Calculated formation energy, volume per atom and minimum direct gap of crystals of two elements

The table lists the calculated formation energy, volume per atom and minimum direct gap of 12 crystals of two elements, obtained with rSCAN in GPAW.

\begin{tabular}{lrrrr}
\hline
crystal & structure & formation energy (eV/atom) & volume per atom (Å³) & minimum direct gap (eV) \\
\hline
Li2S & antifluorite & -1.51 & 15.46 & 4.856 \\
ZrO2 & P4\_2/nmc & -3.76 & 11.21 & 4.751 \\
TiO2 & P3\_121 & -3.18 & 19.66 & 3.985 \\
TiO2 & P3\_221 & -3.18 & 19.66 & 3.985 \\
TiO2 & P6\_222 & -3.18 & 19.67 & 3.983 \\
LiH & rock salt & -0.47 & 8.02 & 3.522 \\
ZnO & rock salt & -1.52 & 9.69 & 3.054 \\
GaP & zinc blende & -0.52 & 20.54 & 2.255 \\
SnC & P6\_3mc & 0.70 & 15.94 & 1.156 \\
ZnO & zinc blende & -1.63 & 11.75 & 1.152 \\
SnC & zinc blende & 0.70 & 15.96 & 1.058 \\
TiC & zinc blende & -0.36 & 13.07 & 0.683 \\
\hline
\end{tabular}

The formation energy of Li2S (-1.51 eV/atom) is close to that of ZnO (rock salt) (-1.52 eV/atom), while the minimum direct gap is 4.856 eV and 3.054 eV respectively. Crystals with a higher formation energy generally have a smaller minimum direct gap. The tendency does not hold for Li2S and TiO2 (P6_222): the formation energy of Li2S is higher (-1.51 eV/atom against -3.18 eV/atom), while its minimum direct gap is larger (4.856 eV against 3.983 eV). The 6 crystals that contain oxygen have a mean formation energy of -2.74 eV/atom, the others one of -0.24 eV/atom.